### Calculated outward shift of the neighbours, density of states near the Fermi level, maximum atomic spin moment and defect formation energy for point defects in crystals that contain copper

This table gathers the outward shift of the neighbours, density of states near the Fermi level, maximum atomic spin moment and defect formation energy of 7 point defects in crystals that contain copper, all computed at the PBEsol level with the unnamed plane-wave code.

| crystal | crystal structure | defect | mean outward shift of neighbours (Å) | DOS within 0.4 eV of the Fermi level (states/eV per atom) | max. spin moment of an atom (μB) | defect formation energy (eV) |
|---|---|---|---|---|---|---|
| FeCu2Se2S | P3m1 | Fe-on-Cu antisite (next to 4 S), cell of 36 atoms | -0.048 | 0.5 | 2.67 | -0.27 |
| MnInCu4 | P6_3mc | Mn-on-In antisite, cell of 36 atoms | -0.046 | 0.5 | 3.93 | 1.27 |
| Fe2Co3Cu3 | P4mm | Fe vacancy (next to 4 Co and 8 Cu), cell of 31 atoms | -0.027 | 0.9 | 2.66 | 1.54 |
| FeCuSe2 | P-42m | Fe vacancy, cell of 31 atoms | -0.051 | 0.5 | 2.79 | 1.32 |
| Hf2CoCu | P4/mmm | Hf-on-Co antisite, cell of 32 atoms | 0.115 | 1.0 | 0.37 | 2.23 |
| Al2CoCu | P4/mmm | Al-on-Cu antisite, cell of 32 atoms | 0.019 | 0.4 | 0.34 | 0.93 |
| La2CoCuO6 | R-3 | La-on-Co antisite, cell of 40 atoms | 0.303 | 0.5 | 0.86 | -1.33 |

Where the outward shift of the neighbours is larger, the maximum atomic spin moment is generally smaller. The trend fails for the La-on-Co antisite in La2CoCuO6 against the Al-on-Cu antisite in Al2CoCu: the La-on-Co antisite in La2CoCuO6 leads in outward shift of the neighbours (0.303 Å against 0.019 Å), but its maximum atomic spin moment is larger (0.86 μB against 0.34 μB). The largest maximum atomic spin moment in the table belongs to the Mn-on-In antisite in MnInCu4 (3.93 μB), the smallest to the Al-on-Cu antisite in Al2CoCu (0.34 μB).

Each defect is neutral, and its energy is calculated for atoms exchanged with the pure elements.